MACE was used to calculate density, formation energy and volume per atom at the MACE-MPA-0 level for 15 crystals of space group Immm that contain silicon, and the table reports the values obtained.

| crystal | density (g/cm³) | formation energy (eV/atom) | volume per atom (Å³) |
|---|---|---|---|
| Ca3Al2Si2 | 2.244 | −0.44 | 24.4 |
| Sr3Al2Si2 | 3.206 | −0.41 | 27.6 |
| Ba3Al2Si2 | 3.952 | −0.37 | 31.3 |
| Si2SnCO8 | 4.728 | −1.51 | 9.2 |
| Co2NiSi6 | 4.870 | −0.47 | 13.1 |
| Co4NiSi10 | 4.887 | −0.48 | 13.0 |
| TiSi2SnO8 | 4.984 | −2.54 | 9.7 |
| SiSn3Se8 | 5.260 | −0.11 | 26.7 |
| CoPd2Si6 | 5.389 | −0.28 | 15.1 |
| NiRu2Si6 | 5.509 | −0.37 | 14.4 |
| SiGeSn6O16 | 6.394 | −1.89 | 11.6 |
| La3Si2N3O4 | 6.620 | −2.32 | 12.1 |
| Nb2CuSi2 | 7.087 | −0.53 | 14.3 |
| Hf3SiO8 | 8.347 | −3.37 | 11.5 |
| Nb2PtSi2 | 9.558 | −0.70 | 15.2 |

The highest formation energy in the table belongs to SiSn3Se8 (−0.11 eV/atom), the lowest to Hf3SiO8 (−3.37 eV/atom). In general, where the volume per atom is larger, the formation energy is higher too. Sr3Al2Si2 and CoPd2Si6 deviate from this tendency. Sr3Al2Si2 has the larger volume per atom of the two (27.6 Å³ against 15.1 Å³), yet its formation energy is lower than that of CoPd2Si6 (−0.41 eV/atom against −0.28 eV/atom).